Computed Fermi velocity and mean nearest-neighbour distance for crystals that contain ruthenium

We calculated the Fermi velocity and mean nearest-neighbour distance of 6 crystals that contain ruthenium with mBEEF in VASP. The table collects the results. Unlike the other columns, the mean atomic mass follows directly from the formula.

```json
[
  {"crystal": "AgRu", "structure": "CsCl type", "mean Fermi velocity (×10⁵ m/s)": 3.752, "mean nearest-neighbour distance (Å)": 2.6941, "mean atomic mass (u)": 104.5},
  {"crystal": "PtRu", "structure": "CsCl type", "mean Fermi velocity (×10⁵ m/s)": 4.238, "mean nearest-neighbour distance (Å)": 2.6480, "mean atomic mass (u)": 148.1},
  {"crystal": "NbCo2Ru", "structure": "P4/mmm", "mean Fermi velocity (×10⁵ m/s)": 3.704, "mean nearest-neighbour distance (Å)": 2.5979, "mean atomic mass (u)": 78.0},
  {"crystal": "TaCo2Ru", "structure": "P4/mmm", "mean Fermi velocity (×10⁵ m/s)": 3.625, "mean nearest-neighbour distance (Å)": 2.5971, "mean atomic mass (u)": 100.0},
  {"crystal": "VRu", "structure": "CsCl type", "mean Fermi velocity (×10⁵ m/s)": 3.268, "mean nearest-neighbour distance (Å)": 2.5798, "mean atomic mass (u)": 76.0},
  {"crystal": "AlRu", "structure": "CsCl type", "mean Fermi velocity (×10⁵ m/s)": 5.834, "mean nearest-neighbour distance (Å)": 2.5683, "mean atomic mass (u)": 64.0}
]
```

In the table, the largest mean nearest-neighbour distance belongs to AgRu (2.6941 Å) and the smallest mean nearest-neighbour distance to AlRu (2.5683 Å). As a tendency, a higher mean atomic mass is found together with a larger mean nearest-neighbour distance. Compared with PtRu, AgRu has the larger mean nearest-neighbour distance (2.6941 Å against 2.6480 Å), yet its mean atomic mass is lower, at 104.5 u against 148.1 u.